Here we look at 7 crystals that contain gallium. Their minimum direct gap and effective electron mass were calculated with LDA, using VASP, and are collected in the table. The crystal structures used here had been relaxed beforehand with r2SCAN+D3(BJ). Unlike the other columns, the mean atomic mass comes straight from the formula and not from the calculations.

```
crystal,minimum direct gap (eV),electron mass (mₑ),mean atomic mass (u)
Al2GaB3N6 (P-6m2),1.7,0.78,20.01
AlGa2BP4 (Pmm2),1.5,0.35,37.64
AlGa2BN4 (Pmm2),2.4,0.31,29.16
Ga2TeSe (P6_3mc),0.4,0.11,86.50
Ga4TeSe3 (Cm),0.5,0.10,80.43
GaSe (P6_3mc),0.7,0.10,74.35
GaIn2Se3 (P1),0.3,0.07,89.38
```

Crystals with a higher mean atomic mass mostly have a smaller effective electron mass. Not every pair follows this. Although Ga2TeSe has a higher mean atomic mass than GaSe (86.50 u against 74.35 u), its effective electron mass is larger (0.11 mₑ against 0.10 mₑ). In this set, no crystal has an effective electron mass above that of Al2GaB3N6 (0.78 mₑ), and none has one below that of GaIn2Se3 (0.07 mₑ).